**Calculated band gap and effective electron mass for single layers**

Here we look at 7 single layers. For each one, the table gives the band gap and effective electron mass, calculated with PBE using CP2K. The crystal structures used here were relaxed beforehand with a different method, PBE+D3(BJ).

<table>
<tr><th>crystal</th><th>band gap (eV)</th><th>electron mass (mₑ)</th></tr>
<tr><td>WMoO4</td><td>1.2</td><td>0.424</td></tr>
<tr><td>HfPt2S6</td><td>1.3</td><td>0.817</td></tr>
<tr><td>Nb2O5</td><td>2.8</td><td>0.713</td></tr>
<tr><td>Ta2BiPS4O4</td><td>2.4</td><td>0.657</td></tr>
<tr><td>HfSn2Se6</td><td>0.4</td><td>0.404</td></tr>
<tr><td>WMoS4</td><td>1.8</td><td>0.428</td></tr>
<tr><td>ZrMoTeO8</td><td>3.3</td><td>1.995</td></tr>
</table>

Comparing any two crystals in the table, the one with the larger effective electron mass will usually have the larger band gap too. This is a general pattern rather than a rule without exceptions. One exception is given by HfPt2S6 and Ta2BiPS4O4, with values of effective electron mass of 0.817 mₑ and 0.657 mₑ and values of band gap of 1.3 eV and 2.4 eV. Here the crystal with the larger effective electron mass, HfPt2S6, has the smaller band gap.